Each of the 7 crystals of space group P6/mmm in the table was calculated with PBEsol in VASP, and the columns give the resulting density, elastic constant C12, elastic constant C13 and elastic constant C11.

| crystal | density (g/cm³) | C12 (GPa) | C13 (GPa) | C11 (GPa) |
|---|---|---|---|---|
| WO3 | 6.382 | 91.50 | 32.34 | 388.44 |
| LaAg3B2 | 8.656 | 88.68 | 106.34 | 194.02 |
| Ti | 4.849 | 86.69 | 57.84 | 205.90 |
| HfAl2 | 7.445 | 85.11 | 77.94 | 187.08 |
| La2Al3Ga3Pd4 | 7.616 | 72.52 | 84.23 | 175.33 |
| WS3 | 4.263 | 38.33 | 22.10 | 163.27 |
| WSe3 | 5.494 | 31.76 | 18.55 | 127.20 |

The highest elastic constant C12 in the table belongs to WO3 (91.50 GPa), the lowest to WSe3 (31.76 GPa). Crystals with a higher elastic constant C11 mostly have a higher elastic constant C12 as well, though not without exception. The tendency does not hold for Ti and LaAg3B2. With 205.90 GPa against 194.02 GPa, Ti leads in elastic constant C11, while its elastic constant C12 of 86.69 GPa is lower than the 88.68 GPa of LaAg3B2.